Below, 13 point defects in crystals that contain aluminium with their maximum gap near the Fermi level and change in volume per atom, each value calculated at the PBEsol level in VASP 6.6.1.

| crystal | crystal structure | defect | max. gap near the Fermi level (eV) | change in volume (%) |
|---|---|---|---|---|
| Al3AsP2 | Imm2 | Zn-doped, cell of 30 atoms | 1.2 | -0.3 |
| Al4GaSb5 | Imm2 | Si-doped, cell of 30 atoms | 0.9 | -1.8 |
| AlGa6As5P2 | R3m | 16.7% Se | 0.5 | 1.3 |
| AlGaIn2O6 | R3 | Hg-doped, cell of 40 atoms | 1.3 | 3.7 |
| AlGaO3 | Cm | 16.7% N | 2.3 | 2.4 |
| AlH3 | Pnnm | 16.7% Ge | 1.1 | 4.3 |
| AlIn2P3 | I-4m2 | Zn-doped, cell of 30 atoms | 1.3 | -1.8 |
| Al5InN6 | P3m1 | 6.67% Mg | 1.9 | 0.8 |
| MgAlInO4 | R3m | Si-doped, cell of 28 atoms | 2.4 | 1.1 |
| Al2Ga3N5 | Cm | 20% O | 1.3 | 4.1 |
| Al5GaSb6 | Cm | 16.7% Te | 0.7 | 1.2 |
| ScAl3N4 | P3m1 | Si-doped, cell of 32 atoms | 3.1 | -0.7 |
| Al3GaAsP3 | Cm | Si-doped, −1% biaxial strain in the (001) plane, cell of 32 atoms | 1.2 | -0.5 |

Maximum gap near the Fermi level ranges from 0.5 eV for AlGa6As5P2 with 16.7% Se to 3.1 eV for Si-doped ScAl3N4. Change in volume per atom and maximum gap near the Fermi level show no clear relation in this table. 3 of the crystals contain nitrogen. Their mean maximum gap near the Fermi level is 2.1 eV, compared with 1.3 eV for the rest.